# Calculated substitution energy and change in volume per atom of gallium-doped crystals that contain germanium

The table lists the substitution energy and change in volume per atom of 8 gallium-doped crystals that contain germanium, calculated with r2SCAN in VASP 6.6.1.

<table>
<tr><th>crystal</th><th>crystal structure</th><th>defect</th><th>substitution energy (eV)</th><th>change in volume (%)</th></tr>
<tr><td>Ge4SnC</td><td>P3m1</td><td>Ga-doped, cell of 24 atoms</td><td>-0.8</td><td>-2.812</td></tr>
<tr><td>Ru4Si3Ge</td><td>R3</td><td>Ga-doped, cell of 32 atoms</td><td>-0.2</td><td>-0.085</td></tr>
<tr><td>LaRhGe3</td><td>I4mm</td><td>Ga-doped, cell of 25 atoms</td><td>-0.1</td><td>-0.141</td></tr>
<tr><td>SiGe3</td><td>P-6m2</td><td>Ga-doped, cell of 32 atoms</td><td>0.1</td><td>0.429</td></tr>
<tr><td>PdIrGe</td><td>P4/nmm</td><td>Ga-doped, cell of 24 atoms</td><td>0.2</td><td>0.002</td></tr>
<tr><td>WMoSi3Ge</td><td>P4mm</td><td>Ga-doped, cell of 24 atoms</td><td>0.4</td><td>0.696</td></tr>
<tr><td>SiGeSnN4</td><td>Imma</td><td>Ga-doped, cell of 28 atoms</td><td>1.0</td><td>0.575</td></tr>
<tr><td>SiGeO4</td><td>P-42_1m</td><td>Ga-doped, cell of 24 atoms</td><td>1.2</td><td>1.110</td></tr>
</table>

The change in volume per atom is largest for Ga-doped SiGeO4, at 1.110 %, and smallest for Ga-doped Ge4SnC, at -2.812 %. Crystals with a higher substitution energy tend to have a larger change in volume per atom as well. The trend does not hold for Ga-doped LaRhGe3 and Ga-doped Ru4Si3Ge, among others: Ga-doped LaRhGe3 has the higher substitution energy of the two (-0.1 eV against -0.2 eV) but a smaller change in volume per atom (-0.141 % against -0.085 %). The 5 crystals that contain silicon have a mean change in volume per atom of 0.545 %, the others one of -0.984 %. The energies listed are for neutral defects. Atoms removed or added are exchanged with the pure elements.